**Band gap, electron affinity and ionisation energy in a set of films that contain chlorine**

Below are band gap, electron affinity and ionisation energy for 6 films that contain chlorine. They come from calculations with PBE, carried out in PySCF 2.15.1. Structural relaxation was done beforehand with PBEsol.

```
crystal         crystal structure    film  band gap (eV)  electron affinity (eV)  ionisation energy (eV)
BaPCl(010)                     Cc   4.7 Å          1.293                   2.406                     3.7
GeSnPCl(11-20)                R3m   7.8 Å          0.454                   4.107                     4.6
Cs2BrCl(11-20)               R-3m  10.0 Å          3.977                   1.286                     5.3
Cd2PCl(11-20)                P3m1   8.6 Å          0.987                   4.325                     5.3
K2BrCl(11-20)                R-3m   4.5 Å          4.323                   1.546                     5.9
Cs2HfCl6(111)               Fm-3m   5.9 Å          4.314                   2.552                     6.9
```

Crystals with a larger band gap tend to have a higher ionisation energy as well, though not in every case. The tendency does not hold for BaPCl(010) and GeSnPCl(11-20). Although BaPCl(010) has the larger band gap, 1.293 eV compared with 0.454 eV, its ionisation energy of 3.7 eV is lower than the 4.6 eV of GeSnPCl(11-20). K2BrCl(11-20) has the largest band gap here, at 4.323 eV, and GeSnPCl(11-20) the smallest, at 0.454 eV. Taking the 3 crystals that contain phosphorus separately, their mean band gap comes to 0.911 eV, while the others average 4.205 eV.